Here 18 crystals that contain selenium are set side by side by their mean nearest-neighbour distance, shear modulus and Poisson's ratio. Every value was computed with MACE-MPA-0 using MACE 0.3.16.

```
crystal       structure  mean nearest-neighbour distance (Å)  shear modulus (GPa)  Poisson's ratio
Fe2GeSeS2            Pc                               2.2353                87.97            0.185
IrRuSe4          P2_1/c                               2.4916               102.05            0.248
LaGdSeO2           P3m1                               2.4892                49.72            0.287
Pb2SeS             C2/m                               3.0376                22.90            0.287
GeSnSe4            Imma                               2.6358                16.11            0.289
LiGaSeS            P3m1                               2.5713                25.57            0.298
Mg2ZnCdSe4         R-3m                               2.7482                27.40            0.311
Ni2SeS             R-3m                               2.3852                41.24            0.336
CdHgTeSe          I-4m2                               2.7620                13.19            0.338
In4TeSeO4          C2/m                               2.3178                25.76            0.340
Cd2TeSe            P3m1                               2.7504                12.62            0.343
ZnNiSeS              Cm                               2.3129                21.17            0.345
CdSe           wurtzite                               2.6965                13.09            0.350
ZnGeSe3             R-3                               2.4545                 9.08            0.350
CdSe        zinc blende                               2.6998                12.49            0.354
AsSe          rock salt                               2.8010                21.99            0.357
Cd3Hg3SeS5         P3m1                               2.5946                14.03            0.366
GaInSe3        P6_3/mmc                               2.6181                10.19            0.411
```

- Broadly speaking, a higher Poisson's ratio goes hand in hand with a lower shear modulus in this table.
- Not every crystal follows suit. Although In4TeSeO4 exceeds GeSnSe4 in Poisson's ratio, with 0.340 against 0.289, its shear modulus of 25.76 GPa is higher than that of GeSnSe4, which is 16.11 GPa.
- Another counterexample comes from AsSe and Cd2TeSe. Although AsSe has a higher Poisson's ratio (0.357 versus 0.343), its shear modulus is higher than that of Cd2TeSe, at 21.99 GPa against 12.62 GPa.
- Taken as a group, the 3 crystals that contain germanium reach an average Poisson's ratio of 0.275, whereas the rest average 0.331.